Effective hole mass and effective electron mass of crystals that contain lead

With PBE in FLEUR MaX-R8.1, the effective hole mass and effective electron mass were calculated for 9 crystals that contain lead. The results are listed in the table. For the structures, an earlier relaxation with r2SCAN was used. Unlike the other columns, the mean atomic mass is taken from the formula. No calculation is needed for it.

| crystal | structure | hole mass (mₑ) | electron mass (mₑ) | mean atomic mass (u) |
|---|---|---|---|---|
| PbTe | rock salt | 0.12 | 0.13 | 167.4 |
| PbS | rock salt | 0.14 | 0.15 | 119.6 |
| CsPbI3 | cubic perovskite | 0.14 | 0.17 | 144.2 |
| CsPbI2Cl | P4/mmm | 0.16 | 0.18 | 125.9 |
| CsPbICl2 | P4/mmm | 0.18 | 0.19 | 107.6 |
| CsPbCl3 | cubic perovskite | 0.20 | 0.27 | 89.3 |
| MgPb2SeS2 | I4/mmm | 0.42 | 0.25 | 97.0 |
| CdPbSe2 | P-4m2 | 0.68 | 0.30 | 119.4 |
| Sr2ZrPbO6 | Fm-3m | 1.09 | 0.38 | 57.0 |

The effective electron mass ranges from 0.13 mₑ for PbTe to 0.38 mₑ for Sr2ZrPbO6. When the crystals are compared, a larger effective hole mass is usually matched by a larger effective electron mass. Against this tendency, the effective electron mass of MgPb2SeS2 (0.25 mₑ) is smaller than that of CsPbCl3 (0.27 mₑ), although MgPb2SeS2 has a larger effective hole mass (0.42 mₑ against 0.20 mₑ).